For 9 crystals that contain aluminium, the mean nearest-neighbour distance and density were calculated with PBEsol, using VASP 6.6.1, and are collected in the table below.

\begin{tabular}{lrrr}
\hline
crystal & structure & mean nearest-neighbour distance (Å) & density (g/cm³) \\
\hline
AlSn & P6\_3/mmc & 2.666 & 4.28 \\
Ta2Al & P4\_2/mnm & 2.641 & 12.88 \\
BeAlNi2 & Heusler & 2.376 & 6.17 \\
Al2Co5 & R-3m & 2.411 & 7.46 \\
YScAl2O6 & P4/mmm & 1.966 & 4.87 \\
AlFe3O6 & R3 & 1.890 & 5.13 \\
Al2In5Sb7 & R3m & 2.759 & 5.31 \\
Hf3TiAl2C2 & P3m1 & 2.385 & 8.78 \\
AlCo2SiGe & P3m1 & 2.323 & 6.48 \\
\hline
\end{tabular}

The density ranges from 4.28 g/cm³ for AlSn to 12.88 g/cm³ for Ta2Al. The mean nearest-neighbour distance does not rise or fall with the density in any consistent manner here. Whether every crystal here can be made is not something these calculations answer, and some exist only on paper.